Each of the 6 films that contain bismuth below appears with its mean nearest-neighbour distance and surface energy. The values come from calculations with SevenNet-l3i5+D3(BJ) in SevenNet.

```json
[
  {"crystal": "Na3Bi(110)", "crystal structure": "Fm-3m", "film": "10.8 Å", "mean nearest-neighbour distance (Å)": 3.183, "surface energy (J/m²)": 0.4},
  {"crystal": "BaAgBi(11-20)", "crystal structure": "P6_3/mmc", "film": "9.8 Å", "mean nearest-neighbour distance (Å)": 3.039, "surface energy (J/m²)": 0.7},
  {"crystal": "KBiS2(11-20)", "crystal structure": "R-3m", "film": "6.1 Å", "mean nearest-neighbour distance (Å)": 2.846, "surface energy (J/m²)": 0.7},
  {"crystal": "NbBiTe4(110)", "crystal structure": "Imma", "film": "11.4 Å", "mean nearest-neighbour distance (Å)": 2.781, "surface energy (J/m²)": 0.3},
  {"crystal": "Sr2Ca2BiSbO(100)", "crystal structure": "I4mm", "film": "7.1 Å", "mean nearest-neighbour distance (Å)": 2.768, "surface energy (J/m²)": 0.9},
  {"crystal": "Bi2SeO2(100)", "crystal structure": "I4/mmm", "film": "3.9 Å", "mean nearest-neighbour distance (Å)": 2.305, "surface energy (J/m²)": 0.6}
]
```

The mean nearest-neighbour distance varies from crystal to crystal without any evident link to the surface energy. At the top of the range in mean nearest-neighbour distance stands Na3Bi(110) with 3.183 Å. At the bottom stands Bi2SeO2(100) with 2.305 Å.